**Band gap, Young's modulus and transverse speed of sound for a set of crystals that contain tellurium**

We used CP2K 2026.2 with LDA to calculate the band gap, Young's modulus and transverse speed of sound of 15 crystals that contain tellurium. The table shows the values.

```
crystal         structure  band gap (eV)  Young's modulus (GPa)  transverse speed of sound (km/s)
Cd4Te3Se             Pmm2           0.45                   41.8                               1.6
AsPTe2Se              R3m           0.35                   69.6                               2.2
Zn2TeSe              P3m1           0.43                   71.9                               2.2
Hg2TeS              P-4m2           0.00                   32.4                               1.2
Cd2TeSe             P-4m2           0.34                   42.3                               1.6
Hg5TeSe4            I-4m2           0.00                   39.5                               1.3
GeSn2Te3Se             Cm           0.00                   41.9                               1.6
SnSb2Te2Se2          R-3m           0.00                   60.9                               1.8
Pb4TeSe2S            Pmmm           0.00                   82.5                               1.9
Cd4Te3Se             Amm2           0.29                   41.4                               1.6
Sb4TeSe5               Cm           0.45                   68.8                               2.1
GeBi2Te2Se2          R-3m           0.00                   56.8                               1.7
Cs2Te        antifluorite           1.73                    9.8                               0.9
In2TeS             Pmn2_1           0.45                   46.9                               1.8
Hg4TeSe3             Pmm2           0.00                   39.7                               1.3
```

In general, a higher Young's modulus goes with a higher transverse speed of sound, with some exceptions. The tendency does not hold for Pb4TeSe2S and AsPTe2Se. Although the Young's modulus of Pb4TeSe2S is higher (82.5 GPa against 69.6 GPa), its transverse speed of sound is lower (1.9 km/s against 2.2 km/s).

Averaged over the 12 crystals that contain selenium, the Young's modulus is 54.8 GPa. The other crystals average 29.7 GPa. The highest Young's modulus in the table is that of Pb4TeSe2S, 82.5 GPa. The lowest is that of Cs2Te, 9.8 GPa.